The calculations used PBE as implemented in VASP 6.6.1. They were carried out for 13 crystals of space group C2/m. The table gives the resulting volume per atom and density. The mean atomic mass is not a result of the calculations. It follows from the formula.

| crystal | mean atomic mass (u) | volume per atom (Å³) | density (g/cm³) |
|---|---|---|---|
| Cr | 52.0 | 11.78 | 7.3 |
| SiGe3O8 | 31.2 | 9.30 | 5.6 |
| Mg | 24.3 | 23.09 | 1.7 |
| Co | 58.9 | 10.29 | 9.5 |
| AlSi2B4 | 18.1 | 10.08 | 3.0 |
| ZrH5 | 16.0 | 6.31 | 4.2 |
| Ga2O3 | 37.5 | 10.99 | 5.7 |
| In2Ge2O7 | 44.3 | 13.48 | 5.5 |
| TaW2N4 | 86.4 | 10.86 | 13.2 |
| HfBe2Si2 | 50.5 | 14.22 | 5.9 |
| MoBr6 | 82.2 | 33.69 | 4.1 |
| Y2Si3O | 46.3 | 19.64 | 3.9 |
| Be4Ga2C | 26.8 | 14.31 | 3.1 |

In most pairs of crystals, the one with the higher mean atomic mass also has the higher density. MoBr6 and Ga2O3 go against this tendency. MoBr6 has the higher mean atomic mass, 82.2 u against 37.5 u. Yet its density is lower, 4.1 g/cm³ against 5.7 g/cm³. Despite heavier atoms, MoBr6 has the lower density. This follows from its volume per atom of 33.69 Å³. The corresponding value for Ga2O3 is 10.99 Å³. The volume ratio exceeds the mass ratio.

Measured volumes are usually slightly smaller than those from PBE. The calculated densities are correspondingly slightly low.